# Calculated transverse speed of sound and Young's modulus of crystals that contain sulfur

I ran Stillinger-Weber calculations in LAMMPS for 11 crystals that contain sulfur, and the table gives the resulting transverse speed of sound and Young's modulus.

```
crystal	structure	transverse speed of sound (km/s)	Young's modulus (GPa)
Zn4TeSeS2	Cm	2.7	91.7
Zn5Cd2HgS8	Pm	2.6	88.1
Zn3CdSe3S	R3m	2.6	89.7
Zn3Cd2HgS6	Pm	2.4	78.3
Cd4Hg2SeS5	P3m1	2.4	84.7
Zn4HgSe2S3	R3m	2.3	74.8
Cd8Te6SeS	F-43m	2.0	58.2
Cd2Hg6SeS7	Cm	2.0	71.2
Cd3HgTe3S	Cm	1.8	54.8
ZnHg2Te2S	Imm2	1.5	45.7
Hg10TeSe8S	Cm	1.5	49.6
```

ZnHg2Te2S shows the lowest Young's modulus (45.7 GPa), and Zn4TeSeS2 the highest (91.7 GPa). The Young's modulus and the transverse speed of sound broadly rise together. Crystals with a higher Young's modulus mostly also have a higher transverse speed of sound. For the 5 crystals that contain tellurium, the Young's modulus averages 60.0 GPa. The remaining crystals average 81.1 GPa.